# Densities of states near the Fermi level of crystals of space group Pmm2

For 9 crystals of space group Pmm2, densities of states near the Fermi level were calculated with r2SCAN+rVV10 using VASP 6.6.1. The results are tabulated below. The calculations use structures relaxed with r2SCAN. Unlike the other columns, the mean atomic mass comes from the formula alone.

<table>
<tr><th>crystal</th><th>DOS within 0.2 eV of the Fermi level (states/eV per atom)</th><th>mean atomic mass (u)</th></tr>
<tr><td>CuAuPdSn</td><td>0.35</td><td>121.41</td></tr>
<tr><td>K2Ga2TeSO2</td><td>0.15</td><td>51.16</td></tr>
<tr><td>K2In2TeSO2</td><td>0.17</td><td>62.44</td></tr>
<tr><td>TaWMo2N4</td><td>0.45</td><td>76.59</td></tr>
<tr><td>TaWMo2As4</td><td>0.48</td><td>107.05</td></tr>
<tr><td>Ni3Cu3Sb2</td><td>0.50</td><td>76.28</td></tr>
<tr><td>NiCu2Ag3Sn2</td><td>0.34</td><td>93.35</td></tr>
<tr><td>K2Al2TeSO2</td><td>0.17</td><td>40.48</td></tr>
<tr><td>Zr2TaNbN4</td><td>0.31</td><td>64.04</td></tr>
</table>

The highest density of states near the Fermi level is found for Ni3Cu3Sb2 and the lowest density of states near the Fermi level for K2Ga2TeSO2, at 0.50 states/eV per atom and 0.15 states/eV per atom. A higher mean atomic mass generally goes with a higher density of states near the Fermi level in this set. CuAuPdSn departs from this. Its mean atomic mass is higher than that of Ni3Cu3Sb2 (121.41 u against 76.28 u), yet its density of states near the Fermi level is lower (0.35 states/eV per atom against 0.50 states/eV per atom).